Listed here are the density, lattice parameter a and minimum direct gap of 9 crystals of space group P-6m2 that contain sulfur, as obtained from rVV10 calculations run in VASP.

\begin{tabular}{lrrr}
\hline
crystal & density (g/cm³) & a (Å) & minimum direct gap (eV) \\
\hline
CdZnS2 & 3.9 & 4.067 & 0.5 \\
ZnSnS2 & 3.7 & 3.879 & 0.5 \\
BeSnS2 & 3.2 & 3.568 & 1.3 \\
ZnPbS2 & 4.9 & 3.935 & 0.4 \\
WMo3S8 & 5.4 & 3.216 & 1.4 \\
GaInSeS & 4.6 & 3.879 & 0.2 \\
BePbS2 & 4.6 & 3.621 & 1.1 \\
W3MoS8 & 6.7 & 3.217 & 1.4 \\
WMoS4 & 6.1 & 3.216 & 1.4 \\
\hline
\end{tabular}

There is a tendency for the lattice parameter a to be smaller when the minimum direct gap is larger. The tendency does not hold for CdZnS2 and GaInSeS. With 0.5 eV against 0.2 eV, CdZnS2 has the larger minimum direct gap, but with 4.067 Å against 3.879 Å, its lattice parameter a is larger.